## Band gap and volume per atom for a set of crystals that contain zinc

We calculated the band gap and volume per atom for 10 crystals that contain zinc using r2SCAN in the unnamed code, and the results are gathered in the table.

```
crystal      structure  band gap (eV)  volume per atom (Å³)
Mg3ZnO4           R-3m           4.12                   9.4
Mg3Zn3SeS5        P3m1           2.46                  21.7
ZnAlInSe4          I-4           2.10                  25.7
Zn2Cd2SeS3        Amm2           1.53                  23.1
Ba2Zn3As2O2     I4/mmm           0.65                  19.2
HfZn3AlGa2        C2/m           0.00                  17.7
ZnAu2Sn2Pb         R3m           0.00                  24.3
Zn2CdCo6Si3       Cmmm           0.00                  11.4
ZnPb3           I4/mmm           0.00                  27.8
MgZnSe2         P4/mmm           0.00                  19.7
```

Within this table, the band gap and the volume per atom look unrelated. At 27.8 Å³, ZnPb3 tops the table in volume per atom, while Mg3ZnO4 sits at the bottom with 9.4 Å³.